Gallium-doped crystals: maximum atomic spin moment and gap between filled and empty levels

For 17 gallium-doped crystals the table gives maximum atomic spin moment and gap between filled and empty levels, each value calculated at the HSE06 level with VASP. All crystal structures had been relaxed with r2SCAN before these calculations were run.

```
crystal,crystal structure,defect,max. spin moment of an atom (μB),gap between filled and empty levels (eV)
SiGe5N8,I-4,"Ga-doped, cell of 28 atoms",0.17,0.00
Si3Sn3N8,C2,"Ga-doped, cell of 28 atoms",0.15,0.00
Na2MgC2O6,R-3,"Ga-doped, cell of 44 atoms",0.18,0.00
Sr3Ti2O7,I4/mmm,"Ga-doped, cell of 48 atoms",0.14,0.00
Ti5SiN8,I-4,"Ga-doped, cell of 28 atoms",0.07,0.00
Si4GeSnC4,I-4,"Ga-doped, cell of 40 atoms",0.17,0.00
Mg3MoN4,Pmn2_1,"Ga-doped, cell of 32 atoms",0.30,0.08
CuBC4N4,P-43m,"Ga-doped, cell of 40 atoms",0.15,0.24
SnSiO4,C222_1,"Ga-doped, cell of 24 atoms",0.19,0.33
PbO2,Pbcn,"Ga-doped, cell of 24 atoms",0.45,0.55
Ag2SO3,P2_1/c,"Ga-doped, cell of 48 atoms",0.29,0.65
MnF2,P4_2/mnm,"Ga-doped, cell of 24 atoms",4.63,0.99
BeO,P4_2/mnm,"Ga-doped, cell of 32 atoms",0.34,1.00
CdBr2,–,"Ga-doped, sheet, cell of 36 atoms",0.40,1.09
LiNbO3,R3c,"Ga-doped, cell of 40 atoms",0.53,1.52
PbCl2,Pnma,"Ga-doped, cell of 24 atoms",0.43,1.72
BiFeO3,R3c,"Ga-doped, cell of 40 atoms",4.14,3.29
```

- There is a tendency here: where the maximum atomic spin moment is larger, the gap between filled and empty levels is usually larger too.
- An exception is Ga-doped MnF2: its maximum atomic spin moment is larger than that of Ga-doped PbCl2 (4.63 μB against 0.43 μB), yet its gap between filled and empty levels is smaller (0.99 eV against 1.72 eV).
- If you split the table, the 5 crystals that contain nitrogen come to a mean gap between filled and empty levels of 0.06 eV, and the rest to 0.93 eV.